We calculated the minimum optical phonon frequency, net spin moment per atom and elastic constant C44 of 6 crystals of space group Pm-3m with PBE, using VASP, and collect the values below.

<table>
<tr><th>crystal</th><th>min. optical phonon at Γ (cm⁻¹)</th><th>net moment per atom (μB)</th><th>C44 (GPa)</th></tr>
<tr><td>Co4N</td><td>102.28</td><td>1.26</td><td>78.4</td></tr>
<tr><td>CeB6</td><td>173.20</td><td>0.10</td><td>72.4</td></tr>
<tr><td>LiCo3C</td><td>129.47</td><td>0.41</td><td>63.9</td></tr>
<tr><td>Ni4N</td><td>125.77</td><td>0.31</td><td>42.0</td></tr>
<tr><td>LiNi3C</td><td>136.06</td><td>0.12</td><td>27.8</td></tr>
<tr><td>SrCo3O4</td><td>-214.79</td><td>1.12</td><td>22.9</td></tr>
</table>

As the minimum optical phonon frequency grows, the net spin moment per atom tends to fall, though not in every case. Co4N and SrCo3O4 go against this tendency. Co4N has the higher minimum optical phonon frequency (102.28 cm⁻¹ against -214.79 cm⁻¹), yet its net spin moment per atom, 1.26 μB, is larger than that of SrCo3O4, 1.12 μB. The net spin moment per atom spans from 0.10 μB for CeB6 to 1.26 μB for Co4N. The mean net spin moment per atom is 0.93 μB for the 3 crystals that contain cobalt and 0.18 μB for the remaining ones.

Negative entries in the phonon table stand for imaginary frequencies. Where they appear, the structure is not stable in this form.